Calculated densities for crystals that contain yttrium

I ran PET-OMAD-S calculations in UPET 0.3.1 for 13 crystals that contain yttrium, and the table collects their densities. The mean atomic mass column comes from the chemical formula alone.

| crystal | structure | density (g/cm³) | mean atomic mass (u) |
|---|---|---|---|
| YAlInN3 | Cm | 5.3 | 45.45 |
| Y3Si2Cl | P-3m1 | 4.2 | 59.72 |
| Y2Al3SiSn | Cm | 4.7 | 57.94 |
| YPt3 | Cu3Au type | 16.7 | 168.54 |
| Y2AlIn2N5 | R-3m | 6.8 | 50.45 |
| Y2ScGaN4 | R3m | 5.9 | 43.56 |
| YGe3 | Cmcm | 6.4 | 76.70 |
| YAuSn | P6_3mc | 9.8 | 134.86 |
| YAuSn | half-Heusler | 9.2 | 134.86 |
| YAl3 | P6_3/mmc | 3.7 | 42.46 |
| Y2GaInAs4 | P4/mmm | 6.0 | 82.76 |
| YGaBN3 | P3m1 | 5.1 | 35.24 |
| LaYN2 | P-1 | 6.5 | 63.96 |

On the whole, density rises with mean atomic mass in this table, with some exceptions. One case against the trend: for Y3Si2Cl the mean atomic mass is 59.72 u and the density is 4.2 g/cm³, for Y2ScGaN4 the mean atomic mass is 43.56 u and the density is 5.9 g/cm³. The higher mean atomic mass here comes with the lower density. Although the atoms of Y3Si2Cl are heavier than those of Y2ScGaN4, Y3Si2Cl has the lower density, because its volume per atom is larger (23.66 Å³ against 12.24 Å³). Since density is mean atomic mass divided by volume per atom, this fully accounts for it. I also found Y2GaInAs4 and Y2AlIn2N5 going against it. With 82.76 u against 50.45 u, Y2GaInAs4 has a higher mean atomic mass than Y2AlIn2N5, while its density of 6.0 g/cm³ is lower than that of Y2AlIn2N5, which is 6.8 g/cm³. Y2GaInAs4 has the heavier atoms and still the lower density. Density is the mean atomic mass over the volume per atom, and each atom of Y2GaInAs4 takes up more room, 23.00 Å³ compared with 12.37 Å³ for Y2AlIn2N5. The highest density in the table belongs to YPt3 (16.7 g/cm³), the lowest to YAl3 (3.7 g/cm³).